The formation energy, volume per atom and density of states near the Fermi level of 9 crystals of space group P4/mmm were computed in VASP 6.6.1 at the r2SCAN level and are listed here.

| crystal | formation energy (eV/atom) | volume per atom (Å³) | DOS within 0.2 eV of the Fermi level (states/eV per atom) |
|---|---|---|---|
| ZrHfTi2N4 | -1.9364 | 10.79 | 0.40 |
| FeSi2 | -0.2170 | 12.23 | 0.34 |
| SrYFe2O5 | -2.5484 | 12.28 | 0.23 |
| ZrNbGe2O6 | -2.0202 | 13.32 | 0.36 |
| Al6CuPt | -0.3246 | 14.92 | 0.34 |
| Hg2Pd | -0.1618 | 22.55 | 0.39 |
| MgZn3Sb2S | -0.0061 | 23.97 | 0.32 |
| AuHg2 | 0.0716 | 24.75 | 0.24 |
| SnPb | 0.1599 | 30.98 | 0.57 |

Crystals with a larger volume per atom mostly have a higher formation energy as well. SrYFe2O5 and ZrHfTi2N4 run against this tendency: SrYFe2O5 has the larger volume per atom (12.28 Å³ against 10.79 Å³), yet its formation energy is lower, -2.5484 eV/atom against -1.9364 eV/atom.